For 7 crystals of space group Fm-3m that contain hydrogen, the minimum optical phonon frequency, band gap and formation energy were calculated with PBE, using VASP 6.6.1, and are given below.

| crystal | min. optical phonon at Γ (cm⁻¹) | band gap (eV) | formation energy (eV/atom) |
|---|---|---|---|
| FeCu2H6 | −578 | 0.000 | 0.33 |
| FePb2H6 | 66 | 0.836 | 0.19 |
| Ca2FeH6 | 206 | 1.419 | −0.54 |
| Mg2FeH6 | 208 | 1.856 | −0.29 |
| FeSn2H6 | −60 | 0.000 | 0.27 |
| Sr2FeH6 | 136 | 1.253 | −0.51 |
| Rb2KScH6 | −111 | 2.950 | −0.27 |

The series Mg2FeH6 1.856 eV, Ca2FeH6 1.419 eV, Sr2FeH6 1.253 eV differed in one element only, taken from successive rows of one group. Each step down gave a lower band gap. Crystals with a higher formation energy mostly had a smaller band gap. One counterexample was Rb2KScH6, whose formation energy of −0.27 eV/atom was higher than that of Ca2FeH6, at −0.54 eV/atom. Its band gap, 2.950 eV, was nevertheless larger than the 1.419 eV found for Ca2FeH6. Band gaps calculated with PBE are usually smaller than measured ones. In the table of phonon frequencies, a negative value was used to record an imaginary frequency, which showed that the structure in this form was not stable.